### Band gaps of crystals of space group P6_3/mmc that contain carbon

The table below lists the band gaps of 6 crystals of space group P6_3/mmc that contain carbon, as calculated with rSCAN in Quantum ESPRESSO 7.5. These calculations start from structures that had already been relaxed with r2SCAN. The mean atomic mass given in the table is not a result of the calculations but follows directly from the formula.

| crystal | mean atomic mass (u) | band gap (eV) |
|---|---|---|
| Cr2AlC | 36 | 0.000 |
| CaCN2 | 20 | 3.881 |
| Na2CO3 | 18 | 3.963 |
| MgCN2 | 16 | 4.141 |
| NaAgCO3 | 32 | 1.460 |
| NbW2C3 | 83 | 0.000 |

The table shows a broad inverse tendency: where the band gap is larger, the mean atomic mass is usually lower.